## Computed volume per atom and maximum zone-centre phonon frequency without LO shift, crystals of three elements

The table below lists the volume per atom and maximum zone-centre phonon frequency without LO shift of 16 crystals of three elements, which I calculated with PET-OMat-S in UPET.

```
crystal    structure  volume per atom (Å³)  max. phonon at Γ, no LO shift (cm⁻¹)
Si6PbC7        I-4m2                 11.44                                   869
Li8NbO6          R-3                  8.90                                   669
YScN2           R-3m                 13.12                                   587
TiMoN           Imma                 12.15                                   587
Ta3WN4          P2/m                 10.72                                   574
CoPtSi2       Pmn2_1                 13.61                                   468
WSBr           F-43m                 21.50                                   430
Ni6Si2Ge         P-6                 11.36                                   391
FeAuP          P-62m                 15.20                                   323
TiAl2Co          R3m                 14.67                                   318
In5As3P2          Cm                 28.33                                   301
AlAgTe2      P-42_1m                 26.23                                   279
TaW3Mo          Fmm2                 16.44                                   225
ZrRuBi         P-62m                 20.47                                   210
Y2AlAg5         R-3m                 20.41                                   176
Cs5Sr2Bi3     I4/mmm                 53.07                                   101
```

Of all entries, Si6PbC7 comes out with the highest maximum zone-centre phonon frequency without LO shift (869 cm⁻¹). The lowest maximum zone-centre phonon frequency without LO shift is that of Cs5Sr2Bi3, at 101 cm⁻¹. Sorting by volume per atom roughly reverses the order by maximum zone-centre phonon frequency without LO shift, since larger volumes per atom tend to come with lower maximum zone-centre phonon frequencies without LO shift. An exception is In5As3P2: its volume per atom is larger than that of Y2AlAg5 (28.33 Å³ against 20.41 Å³), yet its maximum zone-centre phonon frequency without LO shift is higher (301 cm⁻¹ against 176 cm⁻¹). For Si6PbC7 I get a volume per atom of 11.44 Å³ and for Ni6Si2Ge one of 11.36 Å³, so nearly the same. Their maximum zone-centre phonon frequencies without LO shift, 869 cm⁻¹ and 391 cm⁻¹, are clearly apart.